Density and lattice parameter c across crystals of space group I4mm that contain germanium

For 6 crystals of space group I4mm that contain germanium, the table gives the density and lattice parameter c as calculated with LDA in Quantum ESPRESSO 7.5. The mean atomic mass is not a calculated result but follows from the formula.

| crystal | density (g/cm³) | c (Å) | mean atomic mass (u) |
|---|---|---|---|
| BaAl2AuGe | 7.20 | 10.9882 | 92.2 |
| BaAuSi2Ge | 7.56 | 10.0624 | 92.6 |
| SrAuGe3 | 8.10 | 10.0617 | 100.5 |
| SrPdGe3 | 6.97 | 10.0381 | 82.4 |
| ZrTiGe2O6 | 4.99 | 8.7708 | 38.0 |
| MoSiGe | 7.90 | 7.9531 | 65.6 |

A larger lattice parameter c tends to go with a higher mean atomic mass. Compare BaAl2AuGe and SrAuGe3: the lattice parameter c of BaAl2AuGe is larger (10.9882 Å against 10.0617 Å), but its mean atomic mass is lower (92.2 u against 100.5 u).